This table holds calculated volume per atom and density for 6 crystals of space group P-3m1. The method is MACE-MPA-0, the program MACE 0.3.16. Unlike the other columns, the mean atomic mass comes from the formula alone.

```
crystal      volume per atom (Å³)  density (g/cm³)  mean atomic mass (u)
Zr2TiO6                    10.778             5.59                  36.3
NaFe2O3                    11.173             4.53                  30.4
Mn3Ga2Co6Sn                12.386             8.68                  64.7
CoRu5                      13.461            11.60                  94.0
MnNiTe2                    20.804             7.36                  92.2
HgPb2Se3                   27.994             8.42                 142.0
```

The largest volume per atom in the table belongs to HgPb2Se3, 27.994 Å³, the smallest to Zr2TiO6, 10.778 Å³. The mean atomic mass mostly rises with the volume per atom: a larger volume per atom tends to mean a higher mean atomic mass. NaFe2O3 and Zr2TiO6 run against this: NaFe2O3 has the larger volume per atom (11.173 Å³ against 10.778 Å³), yet its mean atomic mass is lower (30.4 u against 36.3 u).